# Calculated lattice parameter a and Fermi velocity of crystals with the half-Heusler structure

What follows is a table of 8 crystals with the half-Heusler structure together with their lattice parameter a and Fermi velocity. The values are not measured but calculated, using r2SCAN as implemented in VASP 6.6.1.

\begin{tabular}{lrr}
\hline
crystal & a (Å) & mean Fermi velocity (×10⁵ m/s) \\
\hline
MgInGe & 6.6219 & 7.90 \\
GaInPt & 6.1984 & 11.34 \\
CoWSi & 5.5202 & 2.33 \\
IrMoSi & 5.8303 & 3.92 \\
ZnHgAs & 6.4661 & 7.39 \\
PdPtSi & 5.6936 & 6.73 \\
VRuSi & 5.6913 & 2.40 \\
ScAlAu & 6.3048 & 2.52 \\
\hline
\end{tabular}

The lattice parameters a range from 5.5202 Å for CoWSi up to 6.6219 Å for MgInGe. Comparing the lattice parameter a with the Fermi velocity, one finds that the two mostly rise together, a larger lattice parameter a going with a higher Fermi velocity in most of the table. The tendency does not hold everywhere. Compared with GaInPt, ZnHgAs has the larger lattice parameter a (6.4661 Å against 6.1984 Å) but a Fermi velocity that is lower, 7.39 ×10⁵ m/s against 11.34 ×10⁵ m/s. PdPtSi, with a lattice parameter a of 5.6936 Å, and VRuSi, with 5.6913 Å, are hardly to be told apart by this measure, but their Fermi velocities, 6.73 ×10⁵ m/s and 2.40 ×10⁵ m/s, are clearly different.